Crystals that contain aluminium: quasiparticle mass enhancement, Sommerfeld coefficient and maximum instantaneous d-shell moment

Below are 6 crystals that contain aluminium. The columns give their quasiparticle mass enhancement, Sommerfeld coefficient and maximum instantaneous d-shell moment. These values come from PBEsol+DMFT calculations in w2dynamics 1.1.5 on the bands of Quantum ESPRESSO 7.5. Before these calculations, the structures had been relaxed with r2SCAN. The DMFT results are for the paramagnetic state at 600 K. The mean atomic mass is not a calculated result. It follows from the formula.

| crystal | structure | mass enhancement | mean atomic mass (u) | Sommerfeld coefficient γ (mJ/(K²·mol of atoms)) | max. instantaneous moment of a d shell (μB) |
|---|---|---|---|---|---|
| AlPd4 | I4/m | 1.051 | 90.5 | 0.8 | 0.68 |
| AlNi | CsCl type | 1.153 | 42.8 | 1.0 | 0.93 |
| Ti3AlC2 | P6_3/mmc | 1.091 | 32.4 | 0.8 | 1.53 |
| TiTaAlW | P4mm | 1.042 | 109.9 | 1.6 | 1.61 |
| Nb6AlSn | Pm-3 | 1.132 | 87.9 | 4.4 | 1.74 |
| Al3Fe4 | I4/mmm | 3.678 | 43.5 | 27.1 | 2.21 |

The maximum instantaneous d-shell moment ranges from 0.68 μB to 2.21 μB. The low end is AlPd4. The high end is Al3Fe4. The Sommerfeld coefficient mostly grows with the maximum instantaneous d-shell moment. A few crystals may break this pattern. Compare Ti3AlC2 with AlNi. The maximum instantaneous d-shell moment is larger for Ti3AlC2, at 1.53 μB against 0.93 μB. The Sommerfeld coefficient of Ti3AlC2, 0.8 mJ/(K²·mol of atoms), is nevertheless smaller than that of AlNi, 1.0 mJ/(K²·mol of atoms).